## Data brief: density and volume per atom of crystals of four elements

This brief covers 7 crystals of four elements. Their density and volume per atom were calculated with PET-OMAD-S, run in UPET. The mean atomic mass is not a calculated result but follows from the formula.

```
crystal	density (g/cm³)	volume per atom (Å³)	mean atomic mass (u)
AlGaIn2N4 (I-4)	6.1	13.01	47.80
AlTlSeS (R3m)	6.6	21.69	85.60
Ti2SiPbO8 (P3m1)	2.6	24.29	38.25
Al2In2As3P (Fmm2)	4.5	24.70	67.42
Sr2InTlHg4 (R-3m)	10.3	26.06	162.10
SbAs3Te5Se (Cm)	6.5	27.21	106.35
Ag6AsPTe8 (Pm)	6.2	29.91	110.87
```

On the whole, the mean atomic mass rises with the volume per atom. Ti2SiPbO8 and AlGaIn2N4 run against this: Ti2SiPbO8 has the larger volume per atom (24.29 Å³ against 13.01 Å³), yet its mean atomic mass is lower, 38.25 u against 47.80 u. Of all the entries, Ag6AsPTe8 has the largest volume per atom, at 29.91 Å³. The smallest volume per atom, 13.01 Å³, is found for AlGaIn2N4.

Calculations of this kind do not show whether all of these crystals can be made, and some exist only on paper.